The table below lists the outward shift of the neighbours and maximum shift of a host atom of 13 aluminium vacancies, calculated with PBEsol in VASP 6.6.1.

| crystal | crystal structure | defect | mean outward shift of neighbours (Å) | max. shift of a host atom (Å) |
|---|---|---|---|---|
| AlF3 | ReO3 type | Al vacancy, cell of 31 atoms | 0.012 | 0.0 |
| Al | hcp | Al vacancy, cell of 71 atoms | −0.038 | 0.0 |
| Al3S4 | Fd-3m | Al vacancy (4-fold site), cell of 55 atoms | −0.005 | 0.1 |
| Al6AsP5 | P3m1 | Al vacancy (site 1 of 6), cell of 47 atoms | −0.022 | 0.1 |
| ScAl2 | cubic Laves | Al vacancy, cell of 23 atoms | −0.100 | 0.1 |
| Al3As2P | P3m1 | Al vacancy (next to 3 As and 1 P), cell of 23 atoms | −0.158 | 0.2 |
| Al5InN6 | Cm | Al vacancy (site 3 of 5), cell of 23 atoms | 0.184 | 0.2 |
| GaAlP2 | P3m1 | Al vacancy (site 2 of 3), cell of 35 atoms | −0.213 | 0.2 |
| AlInO3 | R32 | Al vacancy, cell of 39 atoms | 0.225 | 0.3 |
| AlInSbAs | P3m1 | Al vacancy (next to 4 As), cell of 35 atoms | 0.012 | 0.3 |
| AlGa3Sb4 | Amm2 | Al vacancy, cell of 31 atoms | −0.370 | 0.4 |
| LiAlBr4 | Cmmm | Al vacancy, cell of 47 atoms | 0.029 | 0.5 |
| AlCl3 | – | Al vacancy, sheet, cell of 31 atoms | −0.011 | 0.7 |

No clear connection between outward shift of the neighbours and maximum shift of a host atom appears in these data. For outward shift of the neighbours, the extremes are the Al vacancy in AlInO3 with 0.225 Å and the Al vacancy in AlGa3Sb4 with −0.370 Å.